# Minimum optical phonon frequency and electron–phonon coupling constant of crystals that contain rhenium

For 6 crystals that contain rhenium we calculated the minimum optical phonon frequency and electron–phonon coupling constant with PBEsol, running the unnamed code, and the results are summarised below.

| crystal | min. optical phonon at Γ (cm⁻¹) | electron–phonon coupling λ |
|---|---|---|
| ReW3 (P4_2/mmc) | 87 | 0.939 |
| Re2W3 (R-3m) | 113 | 0.791 |
| Ta2Re3 (R-3m) | 141 | 0.518 |
| TiTaRe2 (P4mm) | 114 | 0.269 |
| ReO3 (P6_322) | 198 | 0.188 |
| ReO3 (ReO3 type) | 367 | 0.186 |

The largest electron–phonon coupling constant belongs to ReW3 (0.939), the smallest electron–phonon coupling constant to ReO3 (ReO3 type) (0.186). In most cases a crystal with a higher minimum optical phonon frequency has a smaller electron–phonon coupling constant. The tendency does not hold for Ta2Re3 against TiTaRe2: the minimum optical phonon frequency is higher for Ta2Re3 (141 cm⁻¹ against 114 cm⁻¹), whereas its electron–phonon coupling constant is larger (0.518 against 0.269). Re2W3 and TiTaRe2 are close in minimum optical phonon frequency, 113 cm⁻¹ against 114 cm⁻¹, but not in electron–phonon coupling constant, 0.791 against 0.269.